Each of the 10 crystals of space group Cmmm in this table comes with its density of states near the Fermi level, volume per atom and formation energy, as calculated with HSE06 in the unnamed code.

```
crystal     DOS within 0.2 eV of the Fermi level (states/eV per atom)  volume per atom (Å³)  formation energy (eV/atom)
Ba3Ni                                                           0.732                  50.7                      0.0376
HfTaMo4                                                         0.419                  16.6                     -0.1310
Al3Au5                                                          0.178                  16.5                     -0.2733
TaWMo4                                                          0.379                  15.8                     -0.1095
V5Au                                                            0.533                  13.7                     -0.0583
ZrTaCo4Si4                                                      0.290                  12.7                     -0.5136
Zr3NbC4                                                         0.169                  12.4                     -0.9559
Zr3TaC4                                                         0.156                  12.3                     -0.9903
Zr3VC4                                                          0.232                  11.8                     -0.7851
Ti4C3O                                                          0.230                   9.9                     -1.4886
```

A higher density of states near the Fermi level mostly comes with a higher formation energy. The trend does not hold for Zr3VC4 and Al3Au5. With 0.232 states/eV per atom against 0.178 states/eV per atom, Zr3VC4 is the one whose density of states near the Fermi level is higher, but its formation energy is lower (-0.7851 eV/atom against -0.2733 eV/atom). Ti4C3O and Zr3NbC4 break the pattern too: Ti4C3O has the higher density of states near the Fermi level (0.230 states/eV per atom against 0.169 states/eV per atom), yet its formation energy is lower than that of Zr3NbC4 (-1.4886 eV/atom against -0.9559 eV/atom). Although the density of states near the Fermi level of Zr3VC4 (0.232 states/eV per atom) is close to that of Ti4C3O (0.230 states/eV per atom), the two differ clearly in formation energy: -0.7851 eV/atom for Zr3VC4, -1.4886 eV/atom for Ti4C3O. Among the 4 crystals that contain carbon, the mean density of states near the Fermi level is 0.197 states/eV per atom. The remaining crystals average 0.422 states/eV per atom.